**Calculated values of shear modulus and density for crystals of two elements**

We calculate the shear modulus and density of 13 crystals of two elements with PBEsol in VASP 6.6.1, and the table below gives the results.

| crystal | structure | shear modulus (GPa) | density (g/cm³) |
|---|---|---|---|
| Ta3Mo | Fm-3m | 70 | 15.622 |
| Ta2Mo | I4/mmm | 60 | 15.114 |
| Pd3Pt | Cu3Au type | 59 | 14.614 |
| HfAg | P4/nmm | 59 | 12.685 |
| SnPb3 | Cu3Au type | 13 | 10.530 |
| Au2Se | Pn-3m | 2 | 9.433 |
| ZnIn | C2/m | 18 | 7.447 |
| TiNb | Cmmm | 38 | 6.927 |
| FeSi | CsCl type | 124 | 6.828 |
| BeNi | CsCl type | 100 | 6.518 |
| LaP | rock salt | 46 | 5.288 |
| LaP | NiAs type | 36 | 5.133 |
| NiS | zinc blende | 19 | 4.921 |

In this table, shear modulus and density show no clear relation. Ta3Mo has the highest density in the table, 15.622 g/cm³, and NiS has the lowest density, 4.921 g/cm³.